# Comparing density and minimum direct gap in crystals that contain nitrogen

Here we have 10 crystals that contain nitrogen, and for each one the table lists the density and minimum direct gap, all calculated with rSCAN in GPAW 26.7.0.

| crystal | structure | density (g/cm³) | minimum direct gap (eV) |
|---|---|---|---|
| Al3P2N | P3m1 | 2.576 | 0.575 |
| Mg3AsN | Pm-3m | 3.619 | 2.045 |
| AlN | WC type | 3.875 | 2.246 |
| GaBPN | P3m1 | 4.377 | 0.733 |
| GaAlN2 | P-4m2 | 4.689 | 3.373 |
| YAlN2 | P4/mmm | 4.977 | 0.918 |
| AlGa2N3 | I-4m2 | 5.125 | 2.922 |
| InAlN2 | P3m1 | 5.474 | 1.407 |
| InBN2 | R3m | 6.093 | 1.209 |
| ScGa3N4 | Pm-3m | 6.461 | 0.417 |

If we look down the density column, ScGa3N4 has the highest density, 6.461 g/cm³, while Al3P2N has the lowest density, 2.576 g/cm³. As for minimum direct gap and density, I can't see a clear link between them in these numbers.